The table lists formation energy and mean nearest-neighbour distance for 19 crystals that contain aluminium, calculated with SCAN+rVV10 in VASP. The mean atomic mass column comes from the formula alone.

| crystal | structure | formation energy (eV/atom) | mean nearest-neighbour distance (Å) | mean atomic mass (u) |
|---|---|---|---|---|
| Al2GaInN4 | P3m1 | −0.98 | 1.927 | 37 |
| NbAl5Pt2 | I4/mmm | −0.80 | 2.583 | 77 |
| MgZn2Al3Sb3Te3 | Cm | −0.38 | 2.643 | 82 |
| AlGaIn4As6 | P3m1 | −0.32 | 2.539 | 84 |
| NbAl5Ni2 | I4/mmm | −0.61 | 2.481 | 43 |
| AlGa2InO6 | Cm | −2.27 | 1.878 | 38 |
| Al3CuP2S2 | P-4m2 | −0.86 | 2.312 | 34 |
| AlGaO3 | Cmc2_1 | −2.67 | 1.829 | 29 |
| AlGaSe2 | I4/mcm | −0.64 | 2.569 | 64 |
| Al6C3N2 | R-3m | −0.70 | 1.895 | 21 |
| Al4SbAs2P | P-42m | −0.48 | 2.448 | 51 |
| AlBPN | Pmc2_1 | −0.46 | 1.760 | 21 |
| AlGaIn4N6 | P3m1 | −0.40 | 2.027 | 53 |
| Al2Pt | antifluorite | −1.16 | 2.536 | 83 |
| AlTlPN | Pmc2_1 | −0.29 | 2.111 | 69 |
| Al2GaInP4 | P3m1 | −0.53 | 2.380 | 45 |
| Al3CuAs2Se2 | P-4m2 | −0.64 | 2.421 | 57 |
| AlSiP | P3m1 | −0.44 | 2.328 | 29 |
| Al2Co | antifluorite | −0.27 | 2.414 | 38 |

Where the mean atomic mass is higher, the mean nearest-neighbour distance is mostly larger as well. AlTlPN is an exception: its mean atomic mass is higher than that of NbAl5Ni2 (69 u against 43 u), yet its mean nearest-neighbour distance is smaller (2.111 Å against 2.481 Å). The tendency fails for AlGaIn4N6 and Al2Co too: although the mean atomic mass of AlGaIn4N6 (53 u) is higher than that of Al2Co (38 u), its mean nearest-neighbour distance (2.027 Å) is smaller than that of Al2Co (2.414 Å). Of all entries, MgZn2Al3Sb3Te3 has the largest mean nearest-neighbour distance and AlBPN the smallest mean nearest-neighbour distance, at 2.643 Å and 1.760 Å.